**Formation energy, mean nearest-neighbour distance and density computed for crystals of space group I4/mcm**

For 8 crystals of space group I4/mcm we compute the formation energy, mean nearest-neighbour distance and density with PET-OMAD-S, using UPET, and collect the results in the table below. We derive the mean atomic mass from the formula alone, not from the calculations.

```
crystal   mean atomic mass (u)  formation energy (eV/atom)  mean nearest-neighbour distance (Å)  density (g/cm³)
Hf2Ga                      142                      −0.446                                 2.76            12.34
La3GaIn4                   118                      −0.513                                 3.05             7.16
In2Cu                       98                      −0.013                                 2.75             8.45
Mo5Ge3                      87                      −0.175                                 2.54             9.80
GaS                         51                      −0.498                                 2.47             4.24
ZnAl2                       40                       0.051                                 2.62             4.10
V5SiB2                      38                      −0.740                                 2.17             5.79
K3ZnH5                      21                      −0.255                                 2.12             2.07
```

In this table the mean nearest-neighbour distance and the formation energy show no clear relation. For the 3 crystals that contain gallium, the formation energy averages −0.486 eV/atom. The remaining crystals average −0.226 eV/atom.